# Table of Fermi velocity and density of states near the Fermi level for crystals with the hcp structure

Calculations with WC in FLEUR MaX-R8.1 gave the Fermi velocity and density of states near the Fermi level listed here for 14 crystals with the hcp structure. The geometries used here came from an earlier relaxation with PBEsol.

| crystal | mean Fermi velocity (×10⁵ m/s) | DOS within 0.2 eV of the Fermi level (states/eV per atom) |
|---|---|---|
| Cu | 9.54 | 0.328 |
| Rh | 4.13 | 1.605 |
| La | 3.35 | 1.859 |
| Os | 7.99 | 0.574 |
| Fe | 3.72 | 1.170 |
| Tc | 5.20 | 0.970 |
| Tl | 11.63 | 0.409 |
| Al | 15.07 | 0.410 |
| Ni | 2.00 | 1.975 |
| Zn | 14.61 | 0.181 |
| Li | 7.70 | 0.488 |
| Re | 5.19 | 0.783 |
| Mg | 10.36 | 0.375 |
| Er | 0.28 | 15.879 |

On the whole, the Fermi velocity fell as the density of states near the Fermi level rose, though not in every case. A counterexample was Al compared with Cu. Its density of states near the Fermi level of 0.410 states/eV per atom exceeded the 0.328 states/eV per atom of Cu, but its Fermi velocity of 15.07 ×10⁵ m/s was higher than the 9.54 ×10⁵ m/s of Cu. For Fermi velocity, the extremes were Al at 15.07 ×10⁵ m/s and Er at 0.28 ×10⁵ m/s.